## Table of crystals of four elements with volume per atom and net spin moment per atom

The table below lists the volume per atom and net spin moment per atom of 15 crystals of four elements, all calculated with PBE in Quantum ESPRESSO 7.5.

| crystal | volume per atom (Å³) | net moment per atom (μB) |
|---|---|---|
| Sc2Co2SiSn (Fmm2) | 16.30 | 0.00 |
| TaFeGe2O6 (Fm-3m) | 11.48 | 0.10 |
| Sc2FeCoO6 (R3) | 10.15 | 0.10 |
| La2MgMoO6 (R-3) | 12.79 | 0.20 |
| Li3Ni3RuO8 (R-3m) | 9.60 | 0.22 |
| Ba2LaFeO6 (Fm-3m) | 15.14 | 0.30 |
| LiInNi2F8 (I422) | 11.45 | 0.33 |
| CaRu2PbO6 (I-42m) | 12.16 | 0.35 |
| TaV4FeO12 (Cmmm) | 10.38 | 0.39 |
| V2MnCdO7 (C2) | 13.63 | 0.45 |
| Sr2FePtO6 (P4/mmm) | 12.39 | 0.46 |
| AlFeNiRu (F-43m) | 12.72 | 1.04 |
| FeNiPdPt (Pmm2) | 13.66 | 1.15 |
| Fe3CoNi5Pt3 (Pmm2) | 12.51 | 1.27 |
| ScMn5Sn2C2 (I4/mmm) | 14.23 | 1.54 |

In this table I can't see any clear relation between volume per atom and net spin moment per atom. If you sort by net spin moment per atom, ScMn5Sn2C2 comes out on top with 1.54 μB and Sc2Co2SiSn at the bottom with 0.00 μB.